# Crystals that contain antimony, calculated maximum zone-centre phonon frequency without LO shift and transverse speed of sound

The table lists 20 crystals that contain antimony with their maximum zone-centre phonon frequency without LO shift and transverse speed of sound, calculated with PBEsol in VASP 6.6.1.

```
crystal          structure  max. phonon at Γ, no LO shift (cm⁻¹)  transverse speed of sound (km/s)
B6Sb                  R-3m                                   981                               5.6
Ca3SbN               Pm-3m                                   320                               3.7
Al4SbP3                R3m                                   436                               3.5
Al6SbAs3P2            P3m1                                   438                               3.3
Al4SbAs3                Cm                                   360                               3.1
Ca4Sb2O             I4/mmm                                   346                               3.0
Al4GaSb3P2             R3m                                   424                               2.9
Ga4SbAs2P               Pm                                   338                               2.8
Al2GaBSb4             Pmm2                                   480                               2.6
Al3InSb4             P-4m2                                   326                               2.4
Al2GaInSb4            P3m1                                   315                               2.3
Al2In2Sb3As           Pmm2                                   322                               2.3
LuPdSb        half-Heusler                                   161                               2.2
GaIn2SbAs2              Cm                                   244                               2.2
AlGaIn2Sb3As          Amm2                                   298                               2.2
LaCuSb2             P4/nmm                                   179                               2.1
In6Sb3As2P            P3m1                                   295                               2.1
Rb2Ca2SbAs            P4mm                                   208                               1.8
PbSbS2Br              C2/m                                   288                               1.7
NaIn3Sb2Te2          P-4m2                                   185                               1.3
```

As a rule, the maximum zone-centre phonon frequency without LO shift rises with the transverse speed of sound in this table. Against the tendency, the maximum zone-centre phonon frequency without LO shift of Ca3SbN is lower than that of Al2GaBSb4 (320 cm⁻¹ against 480 cm⁻¹), although Ca3SbN has the higher transverse speed of sound (3.7 km/s against 2.6 km/s). Split by whether they contain indium, the crystals give mean transverse speeds of sound of 2.1 km/s (7 crystals) and 2.9 km/s (the rest). B6Sb has the highest transverse speed of sound (5.6 km/s) and NaIn3Sb2Te2 the lowest transverse speed of sound (1.3 km/s).